### Computed formation energy and band gap of selected crystals that contain magnesium

For 16 crystals that contain magnesium, the formation energy and band gap were calculated with PBEsol, using VASP 6.6.1, and are summarised in the table.

| crystal | structure | formation energy (eV/atom) | band gap (eV) |
|---|---|---|---|
| MgHgTeSe | P4/mmm | −0.5217 | 0.000 |
| Mg4Hg4Se3S5 | R3m | −0.7356 | 0.000 |
| MgHg7Se2S6 | P3m1 | −0.3265 | 0.000 |
| Mg2CuO3 | P-3m1 | −1.9786 | 0.000 |
| CaMg9FeCo | P-6m2 | 0.1395 | 0.000 |
| Mg5ZnAl2 | Amm2 | 0.0106 | 0.000 |
| MgCuSe2 | Pmn2_1 | −0.5733 | 0.000 |
| MgNiTe2 | P-4m2 | −0.2836 | 0.000 |
| MgHgTe2 | P6_3mc | −0.4710 | 0.254 |
| Mg2CdO3 | P3m1 | −2.0858 | 0.330 |
| MgMnW2O8 | P-1 | −2.2616 | 1.008 |
| MgZn3O4 | Pm-3m | −1.7466 | 1.095 |
| Mg5PbTe2Se4 | Cm | −0.9068 | 1.777 |
| CaMgGe4O10 | P1 | −2.1147 | 2.585 |
| CaMg2WO6 | P2_1/c | −2.6460 | 2.984 |
| MgZrAl4N6 | Cm | −1.4301 | 3.296 |

For CaMg9FeCo, a formation energy of 0.1395 eV/atom is obtained, the highest in the table. The lowest, −2.6460 eV/atom, is obtained for CaMg2WO6. Crystals with a higher formation energy tend to have a smaller band gap, though not without exceptions.

One departure from this is found for MgZrAl4N6 compared with MgMnW2O8. The formation energy is higher for MgZrAl4N6 (−1.4301 eV/atom against −2.2616 eV/atom), but the band gap is larger (3.296 eV against 1.008 eV). Although the formation energy is almost equal for Mg2CdO3 and CaMgGe4O10 (−2.0858 eV/atom against −2.1147 eV/atom), the band gap differs clearly, at 0.330 eV and 2.585 eV.

Measured band gaps are usually larger than those calculated with PBEsol.